Debye temperature and elastic constant C13 of crystals that contain niobium from calculation

In the following table you will find 13 crystals that contain niobium together with their Debye temperature and elastic constant C13. All of these numbers were calculated with MACE-MPA-0 in MACE.

| crystal | structure | elastic Debye temperature (K) | C13 (GPa) |
|---|---|---|---|
| TaNb2P3 | P-3m1 | 418.89 | 131.87 |
| Mg2NbGeO6 | R3 | 560.75 | 82.84 |
| HfNbC2 | P4/mmm | 632.30 | 132.57 |
| ZrHf2Nb3N6 | P3m1 | 475.35 | 241.64 |
| Rb2TaNbO6 | P4/mmm | 571.31 | 81.25 |
| ZrNbN | P3m1 | 392.73 | 118.41 |
| Na2Li2Ta3NbO12 | R3 | 461.64 | 58.85 |
| NbMo7N8 | P3m1 | 631.43 | 285.67 |
| CaNbAsO6 | P312 | 465.81 | 50.35 |
| Ta2NbN3 | P-6 | 428.01 | 266.44 |
| LuNbSiGeO8 | I-4m2 | 544.51 | 139.30 |
| ZrTaNbRu3 | P4mm | 275.00 | 165.37 |
| Hf2NbCN2 | I4mm | 511.75 | 157.06 |

The highest Debye temperature in the table belongs to HfNbC2, at 632.30 K, and the lowest to ZrTaNbRu3, at 275.00 K. If I sort the crystals by elastic constant C13, the Debye temperatures show no clear pattern along the list.

I find almost the same elastic constant C13 for TaNb2P3 and HfNbC2, 131.87 GPa against 132.57 GPa, while the Debye temperature differs clearly: 418.89 K against 632.30 K. If I take the 3 crystals that contain zirconium, their Debye temperatures average 381.03 K. For the rest of the table the average is 522.64 K.